The table lists the mean nearest-neighbour distance and density of states near the Fermi level of 11 crystals that contain cadmium. All values were calculated with PBEsol in the unnamed code.

| crystal | mean nearest-neighbour distance (Å) | DOS within 0.2 eV of the Fermi level (states/eV per atom) |
|---|---|---|
| CdAg2 (R-3m) | 2.89 | 0.27 |
| MnCdBi2 (P4/nmm) | 2.97 | 0.71 |
| CdGeCO (P3m1) | 2.02 | 0.61 |
| Zn2CdCu (P4/mmm) | 2.60 | 0.20 |
| BaCdSnH2 (P3m1) | 2.06 | 0.04 |
| CdCu2HgS4 (P3m1) | 2.33 | 0.52 |
| CdSn4Te5 (I4) | 3.07 | 0.10 |
| Cd3BN3 (P4/mmm) | 1.89 | 0.08 |
| AlCdIr4B4 (C2/m) | 2.24 | 0.24 |
| CdGe2SnP4 (I-4) | 2.42 | 0.33 |
| Cd4PbTe5 (C2/m) | 3.00 | 0.14 |

For mean nearest-neighbour distance, CdSn4Te5 stands at the top with 3.07 Å. Cd3BN3 stands at the bottom with 1.89 Å. Mean nearest-neighbour distance and density of states near the Fermi level vary without a clear pattern across the table.